Calculated distance to the site's neighbours and change in volume per atom of point defects in crystals that contain vanadium

Below are calculated values for 9 point defects in crystals that contain vanadium. The table gives the distance to the site's neighbours and change in volume per atom, computed with SevenNet-0 in SevenNet.

\begin{tabular}{lrrrr}
\hline
crystal & crystal structure & defect & mean distance to neighbours (Å) & change in volume (\%) \\
\hline
KNaVF6 & F-43m & Ta-doped, cell of 36 atoms & 1.93 & 3.031 \\
VAlC2 & P3m1 & Nb-doped, +2\% biaxial strain in the (0001) plane, cell of 32 atoms & 2.13 & 1.127 \\
TaVC2 & P4/mmm & 12.5\% W & 2.22 & 1.103 \\
V2W2MoC3N2 & Cm & 16.7\% S & 2.33 & 3.991 \\
VZn2BAs4 & I-4 & Ge-doped, cell of 32 atoms & 2.48 & 3.067 \\
Hf2TiVO8 & Pm & Cl-doped, cell of 24 atoms & 2.48 & 0.697 \\
ZrV2 & cubic Laves & Mn-doped, cell of 24 atoms & 2.52 & -0.530 \\
V3Ir & Pm-3n & Ru-doped, cell of 32 atoms & 2.66 & -0.369 \\
VAl3 & I4/mmm & 11.1\% Fe & 2.72 & -0.715 \\
\hline
\end{tabular}

Of all crystals in the table, VAl3 with 11.1% Fe has the largest distance to the site's neighbours and Ta-doped KNaVF6 the smallest. As a tendency, the change in volume per atom is smaller in crystals whose distance to the site's neighbours is larger. Ge-doped VZn2BAs4 and TaVC2 with 12.5% W break the tendency. With 2.48 Å, Ge-doped VZn2BAs4 has a larger distance to the site's neighbours than TaVC2 with 12.5% W, which has 2.22 Å. Yet the change in volume per atom of Ge-doped VZn2BAs4, 3.067 %, is larger than that of TaVC2 with 12.5% W, 1.103 %. V2W2MoC3N2 with 16.7% S and Ta-doped KNaVF6 also break the trend. V2W2MoC3N2 with 16.7% S has the larger distance to the site's neighbours (2.33 Å against 1.93 Å), but its change in volume per atom is larger (3.991 % against 3.031 %). The 3 crystals that contain carbon have a mean distance to the site's neighbours of 2.23 Å. The others have a mean of 2.46 Å.